Below are optB86b-vdW values of densities of states near the Fermi level for 6 crystals that contain phosphorus, obtained with VASP. Before these calculations, each structure was relaxed with PBEsol. Mean atomic masses are taken from the formulas rather than computed.

<table>
<tr><th>crystal</th><th>structure</th><th>DOS within 0.2 eV of the Fermi level (states/eV per atom)</th><th>mean atomic mass (u)</th></tr>
<tr><td>Ta2NbP3</td><td>Amm2</td><td>0.16</td><td>91.29</td></tr>
<tr><td>ScPb2PS6</td><td>Fm-3m</td><td>0.45</td><td>68.27</td></tr>
<tr><td>CuSnP2</td><td>I-42d</td><td>0.49</td><td>61.05</td></tr>
<tr><td>YP</td><td>rock salt</td><td>0.11</td><td>59.94</td></tr>
<tr><td>LaNiBP</td><td>P4/nmm</td><td>0.34</td><td>59.85</td></tr>
<tr><td>SrZrNi4P4</td><td>C2/m</td><td>0.33</td><td>53.75</td></tr>
</table>

CuSnP2 has the highest density of states near the Fermi level (0.49 states/eV per atom), YP the lowest (0.11 states/eV per atom). Sorting by mean atomic mass reveals no consistent pattern in the density of states near the Fermi level. Similar mean atomic mass (61.05 u for CuSnP2, 59.94 u for YP) does not imply similar density of states near the Fermi level here: 0.49 states/eV per atom against 0.11 states/eV per atom.